**The electron affinity, minimum direct gap and ionisation energy of films that contain chlorine**

With PBE+D3(BJ) in VASP, the electron affinity, minimum direct gap and ionisation energy were calculated for 6 films that contain chlorine, and the table collects the results. The geometries come from an earlier relaxation with PBE.

```
crystal            crystal structure                     film  electron affinity (eV)  minimum direct gap (eV)  ionisation energy (eV)
Sr3Cl2F4(111)                      –  10 Å, Cl at the surface                     3.2                      5.4                   8.581
Sr2ClF3(11-20)                   R3m                    4.2 Å                     1.6                      5.1                   6.730
Na2ClF(110)                   P4/mmm                   13.3 Å                     1.7                      5.0                   6.689
Cs2GaAgCl6(11-20)              P-3m1                   14.8 Å                     3.3                      2.3                   5.633
CaHCl(11-20)                P6_3/mmc                    7.7 Å                     1.7                      3.4                   5.052
K4NaCl5(100)                    C2/m                   19.1 Å                     1.1                      3.7                   4.792
```

A larger minimum direct gap mostly goes with a higher ionisation energy. A counterexample is K4NaCl5(100), whose minimum direct gap of 3.7 eV is larger than the 2.3 eV of Cs2GaAgCl6(11-20), while its ionisation energy, 4.792 eV, is lower than the 5.633 eV found for Cs2GaAgCl6(11-20).